Table of lattice parameter a and minimum direct gap for crystals of space group Pna2_1 that contain oxygen

Below are 6 crystals of space group Pna2_1 that contain oxygen with their lattice parameter a and minimum direct gap. I computed every value in the unnamed plane-wave code at the r2SCAN level.

| crystal | a (Å) | minimum direct gap (eV) |
|---|---|---|
| NbSbO4 | 5.5652 | 3.10 |
| GaCuO2 | 5.3482 | 0.30 |
| TiZnO3 | 5.2359 | 3.19 |
| SiO2 | 5.0472 | 6.46 |
| Ga2O3 | 5.0426 | 3.16 |
| Al2O3 | 4.8362 | 5.99 |

- The lattice parameter a and the minimum direct gap tend to run against each other: where the lattice parameter a is larger, the minimum direct gap is mostly smaller.
- Compare NbSbO4 with GaCuO2. With 5.5652 Å against 5.3482 Å, NbSbO4 has a larger lattice parameter a, yet its minimum direct gap of 3.10 eV is larger than the 0.30 eV of GaCuO2.
- I find the largest lattice parameter a for NbSbO4 (5.5652 Å) and the smallest lattice parameter a for Al2O3 (4.8362 Å).